# Crystals that contain copper: formation energy and mean nearest-neighbour distance

The following table gives formation energy and mean nearest-neighbour distance for 10 crystals that contain copper. The values were obtained from PET-OMAD-S calculations performed with UPET 0.3.1. The mean atomic mass is not a calculated result but follows directly from the chemical formula. Not all of the crystals considered here are necessarily obtainable, as calculations of this kind cannot show this. Some exist only as computed structures.

| crystal | structure | mean atomic mass (u) | formation energy (eV/atom) | mean nearest-neighbour distance (Å) |
|---|---|---|---|---|
| CuGePS | R3m | 49.80 | -0.2550 | 2.21 |
| Zn2GaCuS4 | I-42m | 49.03 | -0.7203 | 2.29 |
| Cu3Se2 | P4mm | 69.72 | -0.1008 | 2.43 |
| AlCu3 | P2_1/m | 54.41 | -0.1096 | 2.50 |
| Zn3Cu7Au2 | P321 | 86.24 | -0.0580 | 2.58 |
| ZnCuAgSnTe4 | Aem2 | 108.24 | -0.1327 | 2.60 |
| Cu6AuPd | Fm-3m | 85.58 | -0.0774 | 2.60 |
| SrCuP | P6_3/mmc | 60.71 | -0.8542 | 2.61 |
| Cu2AuPdSn2 | Cmmm | 111.32 | -0.2039 | 2.65 |
| CuAu2Sn3 | P-3m1 | 135.60 | -0.1686 | 2.70 |

Among the crystals listed, CuAu2Sn3 has the largest mean nearest-neighbour distance (2.70 Å) and CuGePS the smallest (2.21 Å). Mean nearest-neighbour distance and mean atomic mass broadly go together in this set, with a larger mean nearest-neighbour distance usually matched by a higher mean atomic mass. SrCuP and Zn3Cu7Au2 run against this tendency. The mean nearest-neighbour distance of SrCuP is larger (2.61 Å against 2.58 Å), yet its mean atomic mass is lower (60.71 u against 86.24 u). Although their mean nearest-neighbour distance is almost equal, at 2.60 Å for ZnCuAgSnTe4 and 2.61 Å for SrCuP, the two differ markedly in mean atomic mass: 108.24 u against 60.71 u.